Point defects in crystals that contain oxygen compared by distance to the site's neighbours and substitution energy

Using SIESTA with LDA, we obtained the distance to the site's neighbours and substitution energy of 9 point defects in crystals that contain oxygen, listed in the table below.

| crystal | crystal structure | defect | mean distance to neighbours (Å) | substitution energy (eV) |
|---|---|---|---|---|
| BaMoO4 | I4_1/a | Na-doped, cell of 24 atoms | 2.6022 | 6.1 |
| MgO2 | Pa-3 | Pb-doped, cell of 48 atoms | 2.4175 | 5.2 |
| MgWO4 | P2/c | S-doped, cell of 24 atoms | 2.1505 | 4.7 |
| Mg4GeSnO8 | P3m1 | Li-doped, cell of 28 atoms | 2.2448 | 4.5 |
| HfSnO4 | Pmn2_1 | In-doped, cell of 24 atoms | 2.1371 | 2.1 |
| Na3ClO | Pm-3m | Br-doped, cell of 40 atoms | 3.1314 | 0.2 |
| WO3 | Pmmn | Ta-doped, −1% biaxial strain in the (100) plane, cell of 32 atoms | 1.9494 | −0.7 |
| Sr2HfSnO6 | I4/m | Al-doped, cell of 40 atoms | 1.9349 | −1.9 |
| Bi2BrClO2 | P4mm | Hf-doped, cell of 24 atoms | 2.0665 | −3.6 |

Crystals with a higher substitution energy mostly have a larger distance to the site's neighbours as well. An exception appears between S-doped MgWO4 (substitution energy 4.7 eV, distance to the site's neighbours 2.1505 Å) and Br-doped Na3ClO (substitution energy 0.2 eV, distance to the site's neighbours 3.1314 Å). The substitution energy is higher for S-doped MgWO4, but its distance to the site's neighbours is smaller.

Each defect is neutral, and its energy assumes atoms are exchanged with the pure elements.